The table below lists the lattice parameter b, effective electron mass and effective hole mass of 8 crystals of space group Cmcm, which I calculated with r2SCAN+rVV10 in the unnamed plane-wave code.

| crystal | b (Å) | electron mass (mₑ) | hole mass (mₑ) |
|---|---|---|---|
| PbS | 11.7345 | 0.252 | 0.226 |
| Si | 10.7085 | 0.292 | 0.295 |
| ZnS | 12.1943 | 0.500 | 0.424 |
| YBiSeO2 | 11.9885 | 0.575 | 0.628 |
| SrPtS2O | 10.5493 | 0.588 | 1.970 |
| Y2TlCuS4 | 13.4646 | 0.612 | 0.748 |
| RbY2CuS4 | 13.6236 | 0.666 | 0.746 |
| NaY2CuS4 | 12.9218 | 0.745 | 0.735 |

I find the largest effective electron mass for NaY2CuS4, at 0.745 mₑ, and the smallest for PbS, at 0.252 mₑ. Where the effective hole mass is larger, the effective electron mass is mostly larger as well. I would point to SrPtS2O and NaY2CuS4 as a case that goes against this. Although SrPtS2O has the larger effective hole mass (1.970 mₑ, compared with 0.735 mₑ), its effective electron mass (0.588 mₑ) is smaller than that of NaY2CuS4 (0.745 mₑ). Splitting the table into the 4 crystals that contain yttrium and the rest, I find mean values of effective electron mass of 0.649 mₑ and 0.408 mₑ.